### Calculated distance to the site's neighbours and gap between filled and empty levels for point defects in crystals that contain oxygen

The table lists distance to the site's neighbours and gap between filled and empty levels for 15 point defects in crystals that contain oxygen. All values were calculated at the HSE06 level with the unnamed plane-wave code.

| crystal | crystal structure | defect | mean distance to neighbours (Å) | gap between filled and empty levels (eV) |
|---|---|---|---|---|
| LiTaO3 | R3c | S-doped, cell of 40 atoms | 2.3462 | 3.628 |
| InCuO2 | R-3m | S-doped, cell of 28 atoms | 2.0280 | 1.746 |
| AlBiO3 | R3c | 12.5% Sb | 2.3766 | 3.925 |
| AlAgO2 | Pna2_1 | Zn-doped, cell of 32 atoms | 1.9556 | 0.607 |
| LuVO4 | I4_1/amd | S-doped, cell of 36 atoms | 2.0464 | 3.514 |
| NiO | R-3m | S-doped, cell of 28 atoms | 2.2383 | 4.068 |
| ZnAl2O4 | spinel | Co-doped, cell of 28 atoms | 1.9557 | 4.870 |
| BiVO4 | I4_1/a | P-doped, cell of 24 atoms | 2.5707 | 2.970 |
| Ta2O5 | C2/c | Cd-doped, cell of 28 atoms | 2.2634 | 2.162 |
| Ca3SnO | Pm-3m | Ge-doped, cell of 40 atoms | 3.3737 | 0.416 |
| Bi2SeO2 | I4/mmm | 10% In | 2.2655 | 1.401 |
| MoBi6O12 | R-3 | Ge-doped, cell of 57 atoms | 2.4467 | 1.920 |
| BaTiO3 | P4mm | 25% Sr | 2.8039 | 3.380 |
| MoO3 | P2_1/c | P-doped, cell of 32 atoms | 1.5327 | 1.726 |
| LiNbO3 | R3c | Au-doped, cell of 40 atoms | 2.5477 | 3.647 |

The values of distance to the site's neighbours give no clear indication of gap between filled and empty levels here. For Zn-doped AlAgO2 and Co-doped ZnAl2O4, distance to the site's neighbours is nearly the same, 1.9556 Å and 1.9557 Å. Gap between filled and empty levels, at 0.607 eV and 4.870 eV, is clearly different.